Crystals of four elements, mean nearest-neighbour distance and shear modulus

For 11 crystals of four elements I computed the mean nearest-neighbour distance and shear modulus using MACE-MPA-0 as implemented in MACE. The values are collected below.

| crystal | mean nearest-neighbour distance (Å) | shear modulus (GPa) |
|---|---|---|
| Ba2ScNbSe6 (Fm-3m) | 2.80 | 14.55 |
| AlAgSeS (I2_12_12_1) | 2.40 | 16.02 |
| LiCrAsBr (P3m1) | 2.62 | 19.20 |
| Al3Ga4InSb8 (P1) | 2.69 | 24.58 |
| Ga2In4As5P (Cm) | 2.53 | 24.83 |
| Co6Ni2SiGe3 (Pm) | 2.35 | 77.93 |
| Ti2TaNbO8 (Pmmm) | 2.00 | 79.53 |
| K2NbRuO6 (Fm-3m) | 2.15 | 82.08 |
| Ba2HfRuO6 (Fm-3m) | 2.22 | 84.91 |
| AlGa4InN6 (Cm) | 1.95 | 93.74 |
| CrW2MoC4 (Pmm2) | 2.14 | 185.57 |

The largest mean nearest-neighbour distance here belongs to Ba2ScNbSe6, at 2.80 Å. At the other end is AlGa4InN6, with 1.95 Å. There is a tendency for the shear modulus to be lower in crystals whose mean nearest-neighbour distance is larger, but it does not hold for every pair. Al3Ga4InSb8 does not fit this: its mean nearest-neighbour distance is larger than that of AlAgSeS (2.69 Å against 2.40 Å), yet its shear modulus is higher (24.58 GPa against 16.02 GPa). The mean nearest-neighbour distance hardly differs between K2NbRuO6 (2.15 Å) and CrW2MoC4 (2.14 Å), while the shear modulus does, 82.08 GPa against 185.57 GPa.